# Sheets that contain copper and their calculated mean nearest-neighbour distance and ionisation energy

The following table covers 7 sheets that contain copper. Their mean nearest-neighbour distance and ionisation energy are not measured values but results of r2SCAN calculations that I carried out with VASP 6.6.1.

```
crystal,mean nearest-neighbour distance (Å),ionisation energy (eV)
CuI,2.58,5.0
Cu2WS4,2.25,5.9
CuCl2,2.28,7.1
CuMoTeO6,1.85,7.7
CuBr,2.46,5.4
CuF2,1.91,8.0
CuBrCl,2.32,6.7
```

The table shows a general trend of lower ionisation energies in crystals with larger mean nearest-neighbour distances. The tendency does not hold for CuCl2 and Cu2WS4. The mean nearest-neighbour distance is 2.28 Å for CuCl2 and 2.25 Å for Cu2WS4, so it is larger for CuCl2, whereas the ionisation energy of CuCl2 (7.1 eV) is higher than that of Cu2WS4 (5.9 eV). Of the crystals in the table, CuI has the largest mean nearest-neighbour distance (2.58 Å) and CuMoTeO6 the smallest (1.85 Å).